### Refractive index and mean nearest-neighbour distance of crystals of space group P3m1

The table below lists refractive index and mean nearest-neighbour distance for 13 crystals of space group P3m1, calculated with PBEsol in Quantum ESPRESSO.

| crystal | long-wavelength refractive index | mean nearest-neighbour distance (Å) |
|---|---|---|
| MgZnO2 | 1.95 | 1.97 |
| MgZnS2 | 2.25 | 2.35 |
| Mg2Zn2SeS3 | 2.31 | 2.37 |
| MgZn2CdS4 | 2.36 | 2.37 |
| CaZn2SeS2 | 2.40 | 2.39 |
| MgZnSe2 | 2.45 | 2.47 |
| Sc2AlGaN4 | 2.49 | 1.97 |
| Zn2BeSeS2 | 2.50 | 2.23 |
| YAlN2 | 2.50 | 2.00 |
| ZnBeTe2 | 2.85 | 2.49 |
| SiSnC2 | 2.89 | 1.97 |
| Al2GaAs2P | 3.21 | 2.41 |
| TiSiC2 | 3.58 | 1.91 |

- The refractive index does not follow the mean nearest-neighbour distance in any evident way here.
- The 8 crystals that contain zinc have a mean refractive index of 2.38. The others have a mean of 2.93.
- A nearly equal mean nearest-neighbour distance (2.39 Å for CaZn2SeS2, 2.41 Å for Al2GaAs2P) does not bring an equal refractive index here: the values are 2.40 and 3.21.
- Along MgZnO2 1.95, MgZnS2 2.25, MgZnSe2 2.45, where a single element moves down its group, the refractive index increases from each member to the next.